We calculated the surface energy and work function of 9 films that contain calcium with PBE, using GPAW, and collect the results in the table below.

| crystal | crystal structure | film | surface energy (J/m²) | work function (eV) |
|---|---|---|---|---|
| CsRb4Ca2As3(100) | I4/mmm | 8.2 Å | 0.267 | 2.0 |
| Ca2LiMg(110) | Heusler | 11.2 Å | 0.503 | 3.0 |
| CaLi2Si(110) | P4/mmm | 7.5 Å | 0.356 | 3.1 |
| CaAl2C2(110) | P2/m | 10.0 Å | 0.419 | 3.3 |
| CaAl2InAs(11-20) | P3m1 | 8.8 Å | 0.455 | 3.4 |
| CaZn2Si2(100) | Imm2 | 4.1 Å | 0.825 | 3.9 |
| CaGa2Sb2(11-20) | R-3m | 6.5 Å | 0.602 | 4.0 |
| CaAl2Ge2(10-11) | P-3m1 | 9.7 Å | 0.865 | 4.2 |
| CaZn3Se4(010) | Amm2 | 10.1 Å | 0.884 | 4.7 |

A larger work function is, for most of the crystals, accompanied by a higher surface energy. This trend is not without exceptions. CaAl2C2(110) has a larger work function than Ca2LiMg(110) (3.3 eV against 3.0 eV), yet its surface energy is lower (0.419 J/m² against 0.503 J/m²). Values of the work function span the interval between 2.0 eV, found for CsRb4Ca2As3(100), and 4.7 eV, found for CaZn3Se4(010).